### Surface energy and mean nearest-neighbour distance for a set of films that contain nickel

In this exercise we work with 16 films that contain nickel, whose surface energy and mean nearest-neighbour distance were computed at the PET-OMAD-S level in UPET 0.3.1.

```
crystal         crystal structure    film  surface energy (J/m²)  mean nearest-neighbour distance (Å)
NiAu3(111)             Cu3Au type   9.1 Å                    1.2                               2.7150
InNi2Sn(110)              Heusler   6.7 Å                    0.7                               2.6347
ZrNi(010)                    Cmcm  19.7 Å                    1.4                               2.6028
Ni3Sn(100)                   Pmmn   6.3 Å                    1.6                               2.5235
Ba2Ni5Ge4(100)               C2/m  16.2 Å                    1.0                               2.4827
HfNiGe2(100)               Pmn2_1   7.8 Å                    1.4                               2.4631
CoNiCuMo(100)               I-4m2   5.4 Å                    2.7                               2.4379
Ni3Mo(100)                   Pmmn   4.2 Å                    2.4                               2.4058
NiPtGe2(100)               Pmn2_1   5.4 Å                    1.5                               2.3830
NiAs(11-20)             NiAs type  11.0 Å                    1.1                               2.3571
CoNiSi2(001)                 P2_1   4.4 Å                    1.5                               2.2762
NiSi(001)                    Pnma   5.6 Å                    1.9                               2.2270
Cs2NiF6(110)                Fm-3m   6.2 Å                    0.1                               2.0566
NiO(001)                rock salt   8.2 Å                    0.4                               1.9588
FeNiB2(010)                Pmc2_1  11.7 Å                    2.9                               1.9266
MgNiO3(0001)                  R-3  18.0 Å                    0.9                               1.8872
```

Of all entries, NiAu3(111) shows the largest mean nearest-neighbour distance (2.7150 Å), while MgNiO3(0001) shows the smallest (1.8872 Å). Plotted against each other, mean nearest-neighbour distance and surface energy would show no clear trend in this table. For NiO(001) the mean nearest-neighbour distance is 1.9588 Å, for FeNiB2(010) it is 1.9266 Å, nearly equal. Their surface energy, however, is 0.4 J/m² and 2.9 J/m² respectively.